Table of density of states near the Fermi level and work function for films with (10-10) faces

The table lists the density of states near the Fermi level and work function of 16 films with (10-10) faces, which we calculate with PBEsol in Quantum ESPRESSO 7.5. Before these calculations, PBE relaxes all crystal structures.

| crystal | crystal structure | film | DOS within 0.2 eV of the Fermi level (states/eV per atom) | work function (eV) |
|---|---|---|---|---|
| Pd3Te4I2(10-10) | – | 11 Å, I at the surface | 0.295 | 5.20 |
| AgAu(10-10) | R-3m | 6.8 Å | 0.336 | 4.92 |
| WN(10-10) | – | 8 Å, W at the surface | 0.515 | 4.46 |
| AlCu(10-10) | R-3m | 6.4 Å | 0.321 | 4.39 |
| TaW2N3(10-10) | – | 8 Å, Ta at the surface | 0.671 | 4.33 |
| TiMoN2(10-10) | P-3m1 | 9.9 Å | 0.444 | 4.27 |
| TiNbC2(10-10) | R-3m | 5.4 Å | 0.621 | 4.08 |
| TaNb2N3(10-10) | – | 8 Å, Ta at the surface | 0.474 | 4.05 |
| ZrN(10-10) | NiAs type | 11.1 Å | 0.389 | 4.03 |
| HfTiC2(10-10) | R-3m | 5.5 Å | 0.654 | 4.01 |
| TaN(10-10) | P-62m | 15.1 Å | 0.370 | 3.91 |
| Ti9Nb2(10-10) | – | 14 Å, Nb at the surface | 1.266 | 3.91 |
| ZrTiN2(10-10) | R-3m | 5.4 Å | 0.558 | 3.86 |
| Ti(10-10) | – | 14 Å, Ti at the surface | 1.218 | 3.56 |
| Sc(10-10) | hcp | 8.6 Å | 2.033 | 3.55 |
| Nb2C(10-10) | – | 8 Å, Nb at the surface | 0.872 | 3.38 |

Sc(10-10) has the highest density of states near the Fermi level in the table, 2.033 states/eV per atom, and Pd3Te4I2(10-10) has the lowest density of states near the Fermi level, 0.295 states/eV per atom. We see density of states near the Fermi level and work function move in opposite directions in most rows: a crystal with a higher density of states near the Fermi level usually has a smaller work function. TaW2N3(10-10) and TaN(10-10) go against this tendency. The density of states near the Fermi level of TaW2N3(10-10) is higher (0.671 states/eV per atom against 0.370 states/eV per atom), yet its work function is larger (4.33 eV against 3.91 eV).